## Calculated band gaps of crystals that contain oxygen

Ran 9 crystals that contain oxygen in GPAW with PBE0@PBE. The table lists the resulting band gaps. Crystal structures: relaxed with r2SCAN first. The values here were calculated on those. The mean atomic mass column comes from the formula, not from the calculations.

```
crystal     structure  mean atomic mass (u)  band gap (eV)
SrZr2PbO6      P4/mmm                 57.33            5.3
ZrHfO4           R-3m                 55.62            6.2
BiPO4            Cmcm                 50.66            5.9
BaSrZrGeO6      F-43m                 48.48            6.8
MgHfCdGeO6         R3                 48.38            5.5
K2TaNbO6         Amm2                 44.80            4.6
HfSi3O8          Immm                 32.56            6.4
Zn2Al3InO8       R-3m                 32.47            5.3
Si2GeSnO8          P1                 31.29            6.0
```

Mean atomic mass shows no clear dependence on band gap in these rows. The band gap of BaSrZrGeO6 is the largest here, 6.8 eV. That of K2TaNbO6 is the smallest, 4.6 eV.